# Films that contain sulfur: minimum direct gap, electron affinity and ionisation energy

In this exercise we work with 14 films that contain sulfur, whose minimum direct gap, electron affinity and ionisation energy were computed at the LDA level in PySCF 2.15.1. Structural relaxation was not part of these runs: it had been done before with PBEsol.

| crystal | crystal structure | film | minimum direct gap (eV) | electron affinity (eV) | ionisation energy (eV) |
|---|---|---|---|---|---|
| Pb2TeS(110) | P4/mmm | 12.6 Å | 0.479 | 4.14 | 4.62 |
| GeSn4Te2S3(010) | R3m | 6.2 Å | 0.560 | 4.31 | 4.79 |
| GePbSeS(100) | Pmn2_1 | 6.1 Å | 0.839 | 4.40 | 4.83 |
| Cd2SnPb2S5(11-20) | R3m | 6.0 Å | 0.310 | 4.64 | 4.90 |
| Sn2PbS3(11-20) | P-3m1 | 4.1 Å | 1.445 | 3.75 | 5.01 |
| Pb2SeS(100) | Pmn2_1 | 4.3 Å | 1.617 | 3.60 | 5.04 |
| Ge2SeS(010) | Cm | 9.6 Å | 0.744 | 4.50 | 5.07 |
| Ge2SnS3(11-20) | P3m1 | 7.7 Å | 0.979 | 4.26 | 5.09 |
| Hg5Se4S(11-20) | R3m | 6.5 Å | 0.657 | 4.84 | 5.50 |
| In2CS(11-20) | P3m1 | 3.8 Å | 1.458 | 4.46 | 5.50 |
| CdHgTeS(11-20) | R3m | 4.4 Å | 1.600 | 3.91 | 5.51 |
| In2SeS(100) | Pmn2_1 | 8.1 Å | 1.063 | 4.85 | 5.65 |
| CdHgS2(100) | Pmn2_1 | 6.2 Å | 1.634 | 4.45 | 6.07 |
| AgGaS2(110) | I-42d | 6.0 Å | 1.759 | 4.37 | 6.13 |

- As a rule, though not without exceptions, a larger minimum direct gap goes together with a higher ionisation energy in this table.
- Compare Sn2PbS3(11-20) with Hg5Se4S(11-20). With 1.445 eV against 0.657 eV, Sn2PbS3(11-20) has the larger minimum direct gap, and still its ionisation energy is lower: 5.01 eV against 5.50 eV.
- For Pb2SeS(100) the minimum direct gap is 1.617 eV, for CdHgS2(100) it is 1.634 eV, nearly equal. Their ionisation energy, however, is 5.04 eV and 6.07 eV respectively.
- The 5 crystals that contain lead have a mean ionisation energy of 4.88 eV. The others average 5.48 eV.
- Of all entries, AgGaS2(110) shows the highest ionisation energy (6.13 eV), while Pb2TeS(110) shows the lowest (4.62 eV).